Boron-doped crystals that contain germanium, calculated distance to the site's neighbours and change in volume per atom

The table below lists the distance to the site's neighbours and change in volume per atom of 15 boron-doped crystals that contain germanium, calculated at the GFN1-xTB level with tblite.

| crystal | crystal structure | defect | mean distance to neighbours (Å) | change in volume (%) |
|---|---|---|---|---|
| Si4Ge3Sn | P3m1 | B-doped, cell of 32 atoms | 2.118 | −5.3 |
| SiGe4Sn3 | P-43m | B-doped, cell of 32 atoms | 2.176 | −4.2 |
| Ge2Sn | P3m1 | B-doped, cell of 24 atoms | 2.254 | −4.0 |
| SiGe2 | Cmcm | B-doped, cell of 24 atoms | 2.211 | −3.8 |
| SiGe5 | P3m1 | B-doped, cell of 24 atoms | 2.241 | −3.7 |
| Si6GeSn | P-42m | B-doped, cell of 32 atoms | 2.116 | −3.5 |
| SiGe2Sn | R3m | B-doped, cell of 28 atoms | 2.201 | −3.3 |
| Si5Ge7Sn2 | Imm2 | B-doped, cell of 28 atoms | 2.241 | −2.9 |
| Si7Ge8Sn | Cm | B-doped, cell of 32 atoms | 2.201 | −2.8 |
| Si3Ge5Sn2 | I-4m2 | B-doped, cell of 30 atoms | 2.188 | −2.8 |
| SiGeSn | P3m1 | B-doped, cell of 36 atoms | 2.219 | −2.7 |
| Si2Ge3Sn | P3m1 | B-doped, cell of 36 atoms | 2.226 | −2.4 |
| Si7Ge6Sn | R3m | B-doped, cell of 42 atoms | 2.232 | −2.0 |
| Ge | diamond | B-doped, cell of 54 atoms | 2.247 | −2.0 |
| SiGe | P-3m1 | B-doped, −1.2% biaxial strain in the (0001) plane, cell of 32 atoms | 2.128 | −1.6 |

The largest distance to the site's neighbours belongs to B-doped Ge2Sn (2.254 Å) and the smallest to B-doped Si6GeSn (2.116 Å). The change in volume per atom and the distance to the site's neighbours do not appear to be related in any consistent way here.